### Volume per atom and density for crystals of space group R-3m that contain nitrogen

The table lists the volume per atom and density of 12 crystals of space group R-3m that contain nitrogen, calculated with GFN1-xTB in tblite. Unlike the other columns, the mean atomic mass needs no calculation and follows from the formula.

```
crystal   volume per atom (Å³)  mean atomic mass (u)  density (g/cm³)
HfTi3N4                    9.4                    47              8.3
HfTi4N5                    9.4                    44              7.8
ZrTi3N4                    9.5                    36              6.4
V2N                       10.1                    39              6.3
ZrTi4N5                    9.3                    35              6.3
Ti4MoN5                    9.6                    36              6.2
Ti3V2CN4                   8.5                    31              6.2
Ti4CN3                     9.4                    31              5.4
Ti5C2N3                    9.5                    31              5.4
Ti2CN                      9.5                    30              5.3
Ti4C3N                     9.7                    30              5.2
Ti2N                      12.2                    37              5.0
```

The density is highest for HfTi3N4 and lowest for Ti2N, with values of 8.3 g/cm³ and 5.0 g/cm³. Sorting by density roughly sorts by mean atomic mass too: a higher density mostly goes with a higher mean atomic mass. Compare Ti3V2CN4 and Ti2N: the density of Ti3V2CN4 is higher (6.2 g/cm³ against 5.0 g/cm³), while its mean atomic mass of 31 u is lower than the 37 u of Ti2N. Ti2N is less dense than Ti3V2CN4 even though its atoms are heavier. They take up more room, with a volume per atom of 12.2 Å³ against 8.5 Å³. Since density is mean atomic mass divided by volume per atom, this accounts for the difference. Among the 5 crystals that contain carbon, the density averages 5.5 g/cm³. The other crystals average 6.6 g/cm³.